# Crystals that contain lanthanum: calculated formation energy and volume per atom

Consider the 12 crystals that contain lanthanum in the table below, whose formation energy and volume per atom have been obtained from MACE-MPA-0 calculations run in MACE. Note that the column for the mean atomic mass comes from the formula alone and not from the calculations.

| crystal | structure | formation energy (eV/atom) | volume per atom (Å³) | mean atomic mass (u) |
|---|---|---|---|---|
| LaCo5 | P6/mmm | -0.01 | 14.589 | 72.3 |
| LaIn6 | P4/nbm | -0.22 | 27.903 | 118.3 |
| LaBi2 | Cmce | -0.74 | 33.598 | 185.6 |
| La4AsN3 | Pm-3m | -1.12 | 21.536 | 84.1 |
| LaNd3S4 | Pm-3m | -2.07 | 24.207 | 87.5 |
| LaGaO3 | R-3c | -2.84 | 12.130 | 51.3 |
| La2LuAl3O9 | Cmmm | -3.40 | 10.682 | 45.2 |
| La2ScAlO6 | P-6m2 | -3.44 | 14.540 | 44.6 |
| LaYO3 | P2_1/m | -3.61 | 15.229 | 55.2 |
| LaYO3 | Cm | -3.61 | 15.498 | 55.2 |
| La2Lu2Y2O9 | P3m1 | -3.62 | 14.359 | 63.3 |
| LaLuO3 | C2/m | -3.63 | 14.799 | 72.4 |

The volume per atom is largest for LaBi2, at 33.598 Å³, and smallest for La2LuAl3O9, at 10.682 Å³. If we order the crystals by volume per atom, the mean atomic mass mostly increases along the list, so a larger volume per atom tends to come with a higher mean atomic mass. One exception is LaYO3 (Cm) compared with LaCo5. Its volume per atom of 15.498 Å³ exceeds the 14.589 Å³ of LaCo5, while its mean atomic mass of 55.2 u is lower than the 72.3 u of LaCo5. Among the crystals, 7 contain oxygen. Their mean volume per atom is 13.891 Å³, against 24.367 Å³ for the others.